Values of band gaps for 14 crystals of space group I-4m2 that contain oxygen are given below. They were calculated with GPAW at the r2SCAN level. The mean atomic mass needs no calculation. It is fixed by the formula.

| crystal | band gap (eV) | mean atomic mass (u) |
|---|---|---|
| TiVO4 | 0.00 | 27.13 |
| ScNbSiGeO8 | 3.50 | 30.55 |
| ScNbO4 | 2.53 | 33.64 |
| ZrTiO4 | 2.63 | 33.85 |
| NbVO4 | 0.00 | 34.64 |
| HfSi2GeO8 | 2.16 | 36.27 |
| ScTaSiGeO8 | 4.27 | 37.88 |
| TiSnO4 | 2.78 | 38.43 |
| YTaSiGeO8 | 3.91 | 41.55 |
| GeSnO4 | 1.98 | 42.56 |
| HfSiGeSnO8 | 1.51 | 43.83 |
| HfTiO4 | 2.64 | 48.39 |
| TiTaO4 | 0.00 | 48.80 |
| InSnO4 | 0.00 | 49.59 |

With 48.39 u and 48.80 u, the mean atomic masses of HfTiO4 and TiTaO4 nearly match. Their band gaps, 2.64 eV and 0.00 eV, do not. For these crystals, the mean atomic mass and the band gap appear unrelated.